**Table of surface energy, work function and band gap for films that contain antimony**

This table gives the surface energy, work function and band gap of 14 films that contain antimony, as obtained from PBE calculations carried out in VASP.

| crystal | crystal structure | film | surface energy (J/m²) | work function (eV) | band gap (eV) |
|---|---|---|---|---|---|
| Zr2Co2SbP(11-20) | R3m | 6.3 Å | 1.75 | 3.9 | 0.00 |
| CaGa2Sb2(11-20) | R-3m | 6.5 Å | 0.60 | 4.0 | 0.00 |
| B2SbAs(11-20) | P3m1 | 5.3 Å | 1.02 | 5.3 | 0.00 |
| PtSb2(10-10) | P-3m1 | 6.9 Å | 0.59 | 4.5 | 0.00 |
| PdSb2(001) | Pa-3 | 6.6 Å | 0.55 | 4.5 | 0.00 |
| HgSb4(001) | P2_1/c | 19.1 Å | 0.38 | 4.4 | 0.00 |
| ScSb(001) | rock salt | 17.6 Å | 0.53 | 4.3 | 0.00 |
| InNi2Sb(100) | Pmn2_1 | 3.8 Å | 0.82 | 4.3 | 0.00 |
| Ba2AlSb(010) | Amm2 | 7.9 Å | 0.61 | 3.0 | 0.00 |
| Pd2BiSb(11-20) | P-6m2 | 10.5 Å | 0.67 | 4.4 | 0.00 |
| GaSb(001) | Pa-3 | 11.3 Å | 0.33 | 4.3 | 0.00 |
| CrSb2(010) | Pnnm | 10.3 Å | 0.78 | 4.7 | 0.00 |
| SrIn2SbP(11-20) | P6_3mc | 6.6 Å | 0.58 | 4.0 | 0.00 |
| Ru2SbP(100) | Pmn2_1 | 6.3 Å | 1.18 | 4.8 | 0.00 |

Among the crystals in the table, Zr2Co2SbP(11-20) has the highest surface energy (1.75 J/m²) and GaSb(001) has the lowest surface energy (0.33 J/m²). In this table, the work function and the surface energy show no clear relation to each other.